Calculations with LDA in VASP gave volume per atom and density of states near the Fermi level for 11 crystals that contain tungsten, as tabulated below. Mean atomic mass is taken from the formula and is not an output of the calculations.

| crystal | structure | mean atomic mass (u) | volume per atom (Å³) | DOS within 0.2 eV of the Fermi level (states/eV per atom) |
|---|---|---|---|---|
| Al5AgWMo | P4/mmm | 65.32 | 14.941 | 0.18 |
| HfWSe2S2 | P-6m2 | 97.40 | 19.960 | 0.21 |
| WMoN2 | P6_3/mmc | 76.95 | 9.787 | 0.34 |
| Rh2WMo | P4/mmm | 121.40 | 14.101 | 0.47 |
| W3N2 | R-3m | 115.91 | 11.089 | 0.50 |
| Ir3Ru3W2 | P-6m2 | 155.94 | 13.918 | 0.50 |
| NbWCN | Pm | 75.69 | 11.227 | 0.50 |
| WMo3N4 | Imm2 | 65.96 | 9.836 | 0.52 |
| PtWS4 | P-6m2 | 84.53 | 17.778 | 0.53 |
| Al2W | Cmmm | 79.27 | 14.672 | 0.58 |
| IrWS | Pmn2_1 | 136.04 | 16.919 | 0.98 |

In this table, volume per atom and mean atomic mass show no clear relation. The 3 entries that contain sulfur have an average volume per atom of 18.219 Å³, compared with 12.446 Å³ for all other entries. Volume per atom is largest for HfWSe2S2 (19.960 Å³) and smallest for WMoN2 (9.787 Å³).